Computed maximum atomic spin moment and maximum gap near the Fermi level of point defects in crystals that contain oxygen

Calculations with r2SCAN+D3(BJ) in the unnamed code gave the maximum atomic spin moment and maximum gap near the Fermi level for 10 point defects in crystals that contain oxygen, which are tabulated below. The crystal structures had been relaxed with PBEsol before these calculations.

\begin{tabular}{lrrrr}
\hline
crystal & crystal structure & defect & max. spin moment of an atom (μB) & max. gap near the Fermi level (eV) \\
\hline
ZrTiO4 & Pmma & O interstitial, cell of 49 atoms & 1.167 & 1.30 \\
Rb2IBrO6 & R3m & 16.7\% N & 0.623 & 1.62 \\
Al3GaO6 & Cm & P-doped, cell of 30 atoms & 0.298 & 2.61 \\
Mg3Zn2O5 & R-3m & N-doped, cell of 40 atoms & 0.476 & 2.70 \\
YNbO4 & P2/c & H interstitial, cell of 25 atoms & 0.299 & 3.56 \\
Si2N2O & Cmc2\_1 & Si vacancy, cell of 29 atoms & 0.613 & 3.94 \\
LiTaO3 & R3c & Ti-doped, cell of 40 atoms & 0.137 & 3.95 \\
CdSO4 & Pmn2\_1 & Cd vacancy, cell of 23 atoms & 0.299 & 4.15 \\
SiGeO4 & C222\_1 & In-doped, cell of 24 atoms & 0.182 & 4.23 \\
Mg2HfSiO6 & R3 & Ga-doped, cell of 40 atoms & 0.095 & 5.48 \\
\hline
\end{tabular}

Crystals with a larger maximum atomic spin moment mostly showed a smaller maximum gap near the Fermi level. The comparison of the Si vacancy in Si2N2O with P-doped Al3GaO6 ran counter to this: a maximum atomic spin moment of 0.613 μB against 0.298 μB came with a maximum gap near the Fermi level of 3.94 eV against 2.61 eV, so the maximum gap near the Fermi level of the Si vacancy in Si2N2O was larger. For the 3 crystals that contain silicon, the mean maximum gap near the Fermi level came to 4.55 eV. For the remaining crystals it came to 2.84 eV. For Rb2IBrO6 with 16.7% N and the Si vacancy in Si2N2O, the maximum atomic spin moment was almost equal (0.623 μB against 0.613 μB), whereas the maximum gap near the Fermi level differed clearly (1.62 eV against 3.94 eV).